Computed values of mean nearest-neighbour distance and formation energy across crystals that contain platinum

The following table contains 10 crystals that contain platinum. For each, the mean nearest-neighbour distance and formation energy were computed with LDA in GPAW 26.7.0.

| crystal | structure | mean nearest-neighbour distance (Å) | formation energy (eV/atom) |
|---|---|---|---|
| Ni3PtGe4 | Pmc2_1 | 2.34 | -0.4179 |
| CoPtSi | half-Heusler | 2.35 | -0.5670 |
| PtS2 | Pa-3 | 2.37 | -0.3461 |
| TaPtSi | Pnma | 2.45 | -0.7512 |
| Pt2Ge | P-62m | 2.47 | -0.3771 |
| PtGe | Pnma | 2.47 | -0.5113 |
| AlCuPt | Imm2 | 2.59 | -0.6085 |
| ZrPtSi | half-Heusler | 2.61 | -1.0731 |
| FePd3Pt4 | P-4m2 | 2.68 | -0.0760 |
| AuPt3 | Cu3Au type | 2.78 | 0.0725 |

Sorting the crystals by mean nearest-neighbour distance does not bring out any consistent trend in the formation energy. Averaged over the 3 crystals that contain silicon, the formation energy is -0.7971 eV/atom. For the others, the average is -0.3235 eV/atom. No crystal in the table exceeds the formation energy of AuPt3, which is 0.0725 eV/atom, and none falls below that of ZrPtSi, which is -1.0731 eV/atom.